For 14 crystals that contain oxygen we calculated the volume per atom, density and band gap with PBE, using SIESTA. The results are collected in the table below. The mean atomic mass given in the table is derived from the composition alone and is not a result of the calculations. It should be borne in mind that some of these crystals are purely hypothetical, and calculations of this type do not reveal which of them can be made.

| crystal | volume per atom (Å³) | mean atomic mass (u) | density (g/cm³) | band gap (eV) |
|---|---|---|---|---|
| SiCO4 (P6_3) | 11.70 | 17.3 | 2.46 | 6.16 |
| Zn2PHO5 (P-1) | 10.99 | 27.0 | 4.07 | 3.44 |
| AlCuO2 (P3m1) | 11.49 | 30.6 | 4.43 | 0.00 |
| Sr2FeO3F (P4/nmm) | 14.41 | 42.6 | 4.91 | 0.00 |
| SrSc2SnO6 (R32) | 13.27 | 39.2 | 4.91 | 1.19 |
| Ca2ScTaO6 (Pmm2) | 13.39 | 40.2 | 4.98 | 2.89 |
| Mg2Ag2CO (R3m) | 14.81 | 48.7 | 5.46 | 0.00 |
| SnSiO4 (P-42_1m) | 10.39 | 35.1 | 5.61 | 1.22 |
| Ba2NbSbO6 (P4/mmm) | 15.60 | 58.5 | 6.23 | 0.00 |
| Ti2SnPbO6 (Fm-3m) | 12.39 | 51.8 | 6.94 | 1.30 |
| La3ReO8 (Cmcm) | 14.40 | 60.9 | 7.03 | 1.89 |
| CdCuO2 (P4/mmm) | 11.99 | 52.0 | 7.20 | 0.00 |
| HfSnO4 (Pnc2) | 12.54 | 60.2 | 7.97 | 2.51 |
| Ta2Pb2O7 (Fd-3m) | 14.46 | 80.8 | 9.27 | 1.62 |

The volume per atom and the mean atomic mass broadly increase together across the table. The comparison of Sr2FeO3F with HfSnO4 runs counter to this trend. Although Sr2FeO3F has the larger volume per atom of the two (14.41 Å³ against 12.54 Å³), its mean atomic mass is lower (42.6 u against 60.2 u).